This table holds the maximum shift of a host atom, defect formation energy and outward shift of the neighbours of 12 point defects in crystals that contain silicon. All values were computed in UPET at the PET-OMat-S level.

| crystal | crystal structure | defect | max. shift of a host atom (Å) | defect formation energy (eV) | mean outward shift of neighbours (Å) |
|---|---|---|---|---|---|
| SiO2 | C222_1 | Si vacancy, cell of 35 atoms | 0.97 | 14.7 | -0.197 |
| Si5GeN8 | Pm | Si vacancy (site 1 of 5), cell of 27 atoms | 0.24 | 11.1 | 0.139 |
| SiGe5 | Imm2 | Ge vacancy (next to 3 Ge and 1 Si), cell of 29 atoms | 0.41 | 2.7 | -0.337 |
| SiGe | Pm | Si vacancy (site 3 of 4), cell of 31 atoms | 1.98 | 2.5 | -0.537 |
| CoNiSi4 | Pmmn | Ni vacancy, cell of 23 atoms | 0.16 | 2.3 | -0.116 |
| ZrSiS | P4/nmm | Si vacancy, cell of 23 atoms | 0.05 | 2.1 | -0.009 |
| ZnSiN2 | R-3m | Si-on-Zn antisite, cell of 28 atoms | 0.08 | 1.8 | -0.008 |
| CoSi2 | R-3m | Si-on-Co antisite, −2.25% biaxial strain in the (111) plane, cell of 24 atoms | 0.15 | 1.3 | 0.136 |
| Ru2Si | Pnma | Ru-on-Si antisite, cell of 24 atoms | 0.15 | 0.7 | -0.002 |
| SiGe3 | R-3m | Ge-on-Si antisite, +1% biaxial strain in the (0001) plane, cell of 32 atoms | 0.04 | 0.0 | 0.039 |
| Hf4Ti3IrSi8 | Pm | Hf-on-Ti antisite (site 1 of 3), cell of 32 atoms | 0.07 | 0.0 | 0.050 |
| Si2GeC | P-4m2 | Si-on-Ge antisite, −1% biaxial strain in the (001) plane, cell of 32 atoms | 0.04 | -0.2 | -0.041 |

No crystal here has a defect formation energy above that of the Si vacancy in SiO2, which is 14.7 eV, and none has one below that of the Si-on-Ge antisite in Si2GeC, which is -0.2 eV. On the whole, the defect formation energy rises with the maximum shift of a host atom: where the maximum shift of a host atom is larger, the defect formation energy tends to be higher too. One case against the tendency: the Ru-on-Si antisite in Ru2Si has a maximum shift of a host atom of 0.15 Å and the Si vacancy in ZrSiS one of 0.05 Å, but the defect formation energy of the Ru-on-Si antisite in Ru2Si (0.7 eV) is lower than that of the Si vacancy in ZrSiS (2.1 eV).

For these energies, the defects are taken as neutral and the atoms are exchanged with the pure elements.